**Maximum zone-centre phonon frequency without LO shift and minimum direct gap of crystals of space group I4/mmm**

Each of the 16 crystals of space group I4/mmm in the table was calculated with PBEsol using SIESTA 5.4.2, and the columns give their maximum zone-centre phonon frequency without LO shift and minimum direct gap.

| crystal | max. phonon at Γ, no LO shift (cm⁻¹) | minimum direct gap (eV) |
|---|---|---|
| Ca2ZnH6 | 1409 | 1.9 |
| Cd3Br4F2 | 510 | 1.8 |
| BaLi2Ta2O7 | 786 | 2.5 |
| Na2MgF4 | 582 | 5.9 |
| Na4LiBr5 | 271 | 4.2 |
| Sr2SiO4 | 622 | 4.7 |
| CaC2 | 1848 | 2.1 |
| Li2MgTa2O7 | 863 | 2.6 |
| BaCu2S2 | 300 | 0.4 |
| SrC2 | 1839 | 2.2 |
| Sr2TiO4 | 562 | 2.1 |
| Na4LiH5 | 1098 | 3.7 |
| Y2ScInN4 | 521 | 0.5 |
| Zr2Pb3O7 | 698 | 2.0 |
| Li4AgCl5 | 365 | 4.1 |
| K2Na3Cl5 | 238 | 4.9 |

No clear trend links the minimum direct gap to the maximum zone-centre phonon frequency without LO shift among the entries listed.